The following table gives calculated values for the elastic constant C44, elastic constant C33, elastic constant C11 and minimum optical phonon frequency of 15 crystals of space group P4mm. The calculations were carried out in UPET with PET-OMat-S.

| crystal | C44 (GPa) | C33 (GPa) | C11 (GPa) | min. optical phonon at Γ (cm⁻¹) |
|---|---|---|---|---|
| KIn2AsC | 4.4 | 32 | 40.87 | 61 |
| LaYAu2Bi4 | 20.3 | 71 | 81.54 | 29 |
| TiCoAg2 | 50.6 | 116 | 157.74 | 92 |
| V2CdC2 | 1.4 | 130 | 177.98 | 52 |
| Hf2Ge2PI | 54.5 | 72 | 179.96 | 73 |
| AlCoCuRu | 131.0 | 230 | 192.41 | 169 |
| TiCuIrW | 99.1 | 265 | 195.92 | 114 |
| TiNiPtRu | 89.9 | 260 | 198.26 | 103 |
| Al3CoNiPt | 100.9 | 201 | 235.15 | 76 |
| ScNbMnCo | 41.5 | 248 | 269.50 | 107 |
| NiIrRuGe | 80.2 | 295 | 273.26 | 80 |
| Fe4CoNi3 | 76.2 | 252 | 307.96 | 60 |
| CuAgIrRu | 86.0 | 209 | 336.68 | 86 |
| Hf2CrWN2 | 114.4 | 428 | 435.39 | 100 |
| Hf2WMoN4 | 75.5 | 449 | 481.42 | 71 |

There is a general tendency for the minimum optical phonon frequency to be higher where the elastic constant C44 is higher. The tendency does not hold for every pair. Compare Al3CoNiPt and ScNbMnCo: Al3CoNiPt has the higher elastic constant C44 (100.9 GPa against 41.5 GPa), while its minimum optical phonon frequency is lower (76 cm⁻¹ against 107 cm⁻¹).